**Table of mean nearest-neighbour distance and maximum zone-centre phonon frequency without LO shift for crystals that contain silicon**

The table below lists the mean nearest-neighbour distance and maximum zone-centre phonon frequency without LO shift of 19 crystals that contain silicon, all calculated with PBE in CP2K.

| crystal | structure | mean nearest-neighbour distance (Å) | max. phonon at Γ, no LO shift (cm⁻¹) |
|---|---|---|---|
| Sr2SiCO6 | R32 | 1.66 | 1347.30 |
| SiC | Pmma | 1.76 | 966.50 |
| MgSiN2 | R3m | 1.80 | 1031.85 |
| Si3C | R3m | 2.03 | 704.07 |
| CoPt2Si6 | Immm | 2.37 | 381.81 |
| Si5Ge | Imm2 | 2.37 | 497.64 |
| Si3Ge | P3m1 | 2.38 | 484.09 |
| SiGe | wurtzite | 2.43 | 395.28 |
| SiGe7 | Pmm2 | 2.47 | 370.94 |
| Si3Ge4Sn | P-43m | 2.47 | 373.43 |
| IrSi | P2_13 | 2.48 | 350.46 |
| NiPtSiGe | P4mm | 2.48 | 284.98 |
| HfSiGe2 | R3m | 2.49 | 330.59 |
| Ti2NbVSi4 | Pmmm | 2.55 | 407.38 |
| CeRu2Si2 | I4/mmm | 2.56 | 385.23 |
| Re2Si | I4/mmm | 2.56 | 329.38 |
| TiSi2 | fluorite | 2.58 | 291.60 |
| GaAuSi | half-Heusler | 2.64 | 193.47 |
| GaAgSi | half-Heusler | 2.65 | 212.13 |

The mean nearest-neighbour distance and the maximum zone-centre phonon frequency without LO shift run roughly against each other in this table, in that a larger mean nearest-neighbour distance usually comes with a lower maximum zone-centre phonon frequency without LO shift. This does not hold for Ti2NbVSi4 and SiGe7. The mean nearest-neighbour distance of Ti2NbVSi4 is larger (2.55 Å against 2.47 Å), but its maximum zone-centre phonon frequency without LO shift of 407.38 cm⁻¹ is higher than the 370.94 cm⁻¹ of SiGe7.

CeRu2Si2 and IrSi go against the tendency as well. With 2.56 Å, CeRu2Si2 has the larger mean nearest-neighbour distance (the figure for IrSi is 2.48 Å), but at 385.23 cm⁻¹ its maximum zone-centre phonon frequency without LO shift is higher than that of IrSi, 350.46 cm⁻¹. Averaged over the 3 entries that contain carbon, the maximum zone-centre phonon frequency without LO shift comes to 1005.96 cm⁻¹, against 395.02 cm⁻¹ for the remaining crystals.